# Calculated maximum atomic spin moment and volume per atom of crystals that contain nickel

All of the numbers in the following table come from calculations with PBEsol, run in the unnamed plane-wave code. They give the maximum atomic spin moment and volume per atom of 15 crystals that contain nickel.

```
crystal              max. spin moment of an atom (μB)  volume per atom (Å³)
Mn3FeNi7Pt5 (P2)                                 3.37                  12.4
FeNiPd2 (P4/mmm)                                 3.21                  12.9
FeNiAu2 (P4/mmm)                                 2.99                  14.1
MnFe2Ni5Ir4 (Pmmm)                               2.75                  12.0
MnCoNi2 (Pmmm)                                   2.73                  10.7
Fe3Co3NiPd2 (P31m)                               2.62                  11.8
CoNi6Pt (R-3m)                                   1.94                  11.2
CoNi2Cu4Pt (P4/mmm)                              1.66                  11.5
NiAuF6 (P3)                                      1.33                  13.0
NiAsO4 (I4_1md)                                  0.79                   9.2
In2NiS4 (spinel)                                 0.72                  19.9
NiCu3Pt (R3m)                                    0.43                  12.1
Al6CoNiRu4 (Cmmm)                                0.35                  12.7
Co5Ni3Ge4 (Pmm2)                                 0.26                  11.2
NbNiGe2 (P4/nmm)                                 0.24                  14.6
```

If we compare the maximum atomic spin moment with the volume per atom, no clear pattern appears in these data. Reading down the column, we find that the maximum atomic spin moment is largest for Mn3FeNi7Pt5, at 3.37 μB, and smallest for NbNiGe2, at 0.24 μB. Averaged over the 5 crystals that contain iron, the maximum atomic spin moment is 2.99 μB. For all the other crystals, the average is 1.04 μB.